### Computed density, band gap and volume per atom of crystals of space group Cm that contain sulfur

Here we have 12 crystals of space group Cm that contain sulfur. Their density, band gap and volume per atom were computed with r2SCAN, using the unnamed plane-wave code. The mean atomic mass column is not a result of the calculations but follows from the formula.

\begin{tabular}{lrrrr}
\hline
crystal & density (g/cm³) & band gap (eV) & volume per atom (Å³) & mean atomic mass (u) \\
\hline
Co3Ni3Sn4Te2S2 & 7.874 & 0.0 & 17.28 & 81.9 \\
ZnAu2SnSe3S & 7.003 & 0.2 & 25.10 & 105.9 \\
Cu2HgSiTeSeS2 & 5.862 & 0.5 & 22.18 & 78.3 \\
Zn3Ga3Sb2AsS3 & 4.863 & 0.6 & 23.33 & 68.3 \\
MgAu2SiSe3S & 6.239 & 0.7 & 23.80 & 89.4 \\
GaCd2AgSeS3 & 4.947 & 1.3 & 24.23 & 72.2 \\
BeCu2SiSeS3 & 4.068 & 1.6 & 17.32 & 42.4 \\
Mg4Zn2Te3S3 & 3.690 & 1.7 & 26.51 & 58.9 \\
Zn3Cd2Se2S3 & 4.874 & 1.8 & 23.00 & 67.5 \\
MgCd5S6 & 4.327 & 1.9 & 24.90 & 64.9 \\
Ti4SN4O & 2.933 & 2.1 & 16.73 & 29.6 \\
Ag3Te2C3SN3 & 3.528 & 2.3 & 27.02 & 57.4 \\
\hline
\end{tabular}

For the band gap, the extremes are Ag3Te2C3SN3 (2.3 eV) and Co3Ni3Sn4Te2S2 (0.0 eV). On the whole, a crystal with a larger band gap usually has a lower density. Look at GaCd2AgSeS3 and Zn3Ga3Sb2AsS3 to see that the rule is not strict: GaCd2AgSeS3 has a larger band gap (1.3 eV against 0.6 eV), but a higher density (4.947 g/cm³ against 4.863 g/cm³).